Calculated static permittivity, refractive index and linear thermal expansion coefficient at 300 K across crystals of three elements

The table below lists static permittivity, refractive index and linear thermal expansion coefficient at 300 K for 8 crystals of three elements, all calculated with PBEsol in VASP 6.6.1.

| crystal | static relative permittivity | long-wavelength refractive index | linear thermal expansion at 300 K (×10⁻⁶/K) |
|---|---|---|---|
| ScAlN2 (P3m1) | 12 | 2.44 | 3 |
| AlGa3P4 (P-4m2) | 12 | 3.17 | 4 |
| VAlO4 (Cmcm) | 9 | 2.04 | 6 |
| NaRhO2 (R-3m) | 10 | 2.60 | 11 |
| MgZnO2 (P4/mmm) | 16 | 2.07 | 12 |
| Li2SiO3 (Cmc2_1) | 6 | 1.65 | 12 |
| BeSO4 (I-4) | 4 | 1.55 | 14 |
| CaPb3F8 (Pm-3m) | 20 | 1.78 | 23 |

For most of these crystals, a larger linear thermal expansion coefficient at 300 K goes along with a lower refractive index. The tendency does not hold for AlGa3P4 compared with ScAlN2. Although the linear thermal expansion coefficient at 300 K of AlGa3P4 is larger, at 4 ×10⁻⁶/K against 3 ×10⁻⁶/K, its refractive index of 3.17 is higher than the 2.44 of ScAlN2.